### Density, maximum zone-centre phonon frequency without LO shift and minimum optical phonon frequency of crystals that contain sulfur

The table below lists the density, maximum zone-centre phonon frequency without LO shift and minimum optical phonon frequency of 18 crystals that contain sulfur, all calculated with PET-OMat-S in UPET 0.3.1.

| crystal | structure | density (g/cm³) | max. phonon at Γ, no LO shift (cm⁻¹) | min. optical phonon at Γ (cm⁻¹) |
|---|---|---|---|---|
| KVSO2 | P4mm | 2.92 | 511.26 | -233.93 |
| Li2Cr3SO8 | R-3m | 3.77 | 636.12 | -229.81 |
| BaLaNi2S6 | Fm-3m | 4.99 | 362.10 | -126.78 |
| ScGeSbS4 | I-4m2 | 3.92 | 240.71 | -106.91 |
| Pb5Te4S | I4/mmm | 7.74 | 185.11 | -83.79 |
| Sr2CdWS6 | I4/m | 4.72 | 404.29 | -80.86 |
| Ta2SiS | Amm2 | 10.47 | 467.27 | -70.33 |
| InAuSeS | R3m | 8.19 | 202.14 | -53.18 |
| BiSbTe2S | R3m | 6.80 | 171.41 | -52.92 |
| Ga4TeSe2S | Cm | 4.86 | 325.63 | -50.77 |
| Cd7Te3Se3S | Cm | 6.61 | 193.46 | -49.77 |
| HgSnS2 | P-4m2 | 5.18 | 208.49 | 16.39 |
| Be3PbSe2S2 | R3m | 4.84 | 531.16 | 23.24 |
| NaGaP2S7 | C2 | 2.25 | 573.29 | 25.50 |
| BaSnS3 | R3m | 4.44 | 248.61 | 32.05 |
| LaBiS3 | P3m1 | 5.56 | 246.12 | 50.56 |
| BaTiH2S2 | Pmm2 | 4.46 | 1466.36 | 93.24 |
| FeCo2S4 | C2/m | 5.24 | 375.91 | 130.24 |

In the minimum optical phonon frequency column the two ends are FeCo2S4 and KVSO2: FeCo2S4 has the highest minimum optical phonon frequency with 130.24 cm⁻¹, and KVSO2 the lowest minimum optical phonon frequency with -233.93 cm⁻¹. The density does not follow the minimum optical phonon frequency in any clear way across these crystals. When reading the phonon frequencies below, treat any negative entry as an imaginary frequency, which tells us that the structure is not stable as it stands. Not all of these crystals need be possible to make. Calculations like these cannot settle that, and some of the structures exist only on paper.